# The lattice parameter c, volume per atom and Fermi velocity of crystals of the NiAs type

Calculations with rSCAN, carried out in GPAW, give the lattice parameter c, volume per atom and Fermi velocity of the 9 crystals of the NiAs type listed below.

| crystal | c (Å) | volume per atom (Å³) | mean Fermi velocity (×10⁵ m/s) |
|---|---|---|---|
| SiGe | 5.796 | 17.823 | 11.59 |
| PtBi | 5.553 | 23.060 | 9.07 |
| PdBi | 5.753 | 22.696 | 8.98 |
| PdSb | 5.649 | 20.640 | 8.77 |
| GaP | 6.035 | 16.932 | 6.96 |
| NbS | 6.614 | 15.488 | 5.50 |
| HfS | 7.034 | 16.930 | 5.16 |
| TiS | 6.403 | 14.775 | 2.70 |
| TiSb | 6.198 | 21.904 | 2.63 |

On the whole, a larger lattice parameter c goes with a smaller volume per atom in this table. An exception to the tendency is found in HfS and TiS, where the lattice parameter c is larger for HfS (7.034 Å versus 6.403 Å) while the volume per atom of HfS is larger (16.930 Å³ versus 14.775 Å³). Close in lattice parameter c (5.796 Å and 5.753 Å), the crystals SiGe and PdBi are far apart in volume per atom, at 17.823 Å³ and 22.696 Å³.